## Calculated Young's modulus, band gap and Debye temperature of crystals of space group Fd-3m

Listed below are 8 crystals of space group Fd-3m together with their Young's modulus, band gap and Debye temperature. All values were calculated with PBE using the unnamed code.

```
crystal	Young's modulus (GPa)	band gap (eV)	elastic Debye temperature (K)
Si3N4	580.13	3.34	1275.78
TiO2	49.41	3.27	362.44
SnS2	61.06	1.20	278.19
AgNbO3	131.06	0.91	404.14
Zr3N4	223.72	0.61	537.40
Pd	137.57	0.00	286.28
TiNbN2	395.64	0.00	726.43
Ni	201.56	0.00	445.15
```

Between Young's modulus and band gap, no clear connection can be made out for these crystals.